For 12 crystals with the fcc structure I calculated the volume per atom and density with revPBE, using VASP 6.6.1, and the following table sets out the results.

| crystal | volume per atom (Å³) | density (g/cm³) |
|---|---|---|
| Re | 15.10 | 20.48 |
| Rh | 14.22 | 12.02 |
| Pb | 32.66 | 10.54 |
| Tl | 32.77 | 10.36 |
| Te | 28.73 | 7.38 |
| Zn | 15.74 | 6.90 |
| Ba | 68.96 | 3.31 |
| Si | 14.45 | 3.23 |
| Be | 8.07 | 1.85 |
| Mg | 23.62 | 1.71 |
| Rb | 99.87 | 1.42 |
| Li | 20.92 | 0.55 |

Of the crystals in the table, Rb has the largest volume per atom (99.87 Å³) and Be the smallest (8.07 Å³). A plot of volume per atom against density for these crystals would show no clear trend. In these notes the density is always mean atomic mass divided by volume per atom, in u over Å³, times 1.6605 for g/cm³.